## Point defects in crystals that contain gallium: maximum shift of a host atom and outward shift of the neighbours

I calculated the maximum shift of a host atom and outward shift of the neighbours of 9 point defects in crystals that contain gallium with MACE-MPA-0 in MACE, and the results are in the table below.

```
crystal	crystal structure	defect	max. shift of a host atom (Å)	mean outward shift of neighbours (Å)
AlGa5As5P	Pm	Al-on-Ga antisite (site 2 of 5), cell of 24 atoms	0.02	-0.010
AlGa2AsP2	Imm2	As-on-Ga antisite (next to 4 P), cell of 30 atoms	0.08	0.080
GaInAsP	Pmm2	P-on-As antisite, cell of 32 atoms	0.09	-0.074
Ga2O3	R-3c	O vacancy, cell of 39 atoms	0.14	0.106
GaAlSb2	P3m1	Sb-on-Ga antisite, cell of 36 atoms	0.21	0.191
GaInCu2O4	P-3m1	Ga vacancy, cell of 31 atoms	0.22	0.207
Ga2InAu2	P6_3/mmc	Au vacancy, cell of 29 atoms	0.36	-0.182
Al6GaBP8	P-42m	P vacancy (next to 1 B), cell of 31 atoms	0.65	0.653
Ga6TeSe5	–	Ga vacancy (next to 1 Ga, 2 Se and 1 Te), sheet, cell of 35 atoms	1.38	-0.286
```

Of all the crystals here, the Ga vacancy in Ga6TeSe5 has the largest maximum shift of a host atom (1.38 Å), while the Al-on-Ga antisite in AlGa5As5P has the smallest (0.02 Å). In this table, the maximum shift of a host atom and the outward shift of the neighbours are not related in any clear way. On average, the maximum shift of a host atom is 0.06 Å for the 3 crystals that contain arsenic and 0.49 Å for the remaining ones.